# Crystals of space group P-1, with calculated band gaps

The table below gives band gaps for 8 crystals of space group P-1, calculated with r2SCAN+rVV10 using VASP 6.6.1. The structures used here are not relaxed with the same method. They were relaxed earlier with PBE. No calculation went into the mean atomic mass. It is derived from the formula of each crystal.

| crystal | band gap (eV) | mean atomic mass (u) |
|---|---|---|
| Li3AlMo2As2O14 | 3.19 | 27.89 |
| ZrTi2SiO8 | 1.83 | 28.59 |
| Sc2AlGaN4 | 1.45 | 30.33 |
| ZrTi2GeO8 | 1.81 | 32.30 |
| ZrTi2NbO8 | 0.00 | 33.99 |
| ZrHfTi2O8 | 2.47 | 41.12 |
| ScInN2 | 1.68 | 46.95 |
| Bi3AsO7 | 2.41 | 73.99 |

Within this set, there is no clear link between mean atomic mass and band gap. Of the crystals listed, Li3AlMo2As2O14 has the largest band gap (3.19 eV) and ZrTi2NbO8 the smallest (0.00 eV).

Calculations of this kind do not tell us whether all of these crystals can actually be made. Some of them exist only on paper.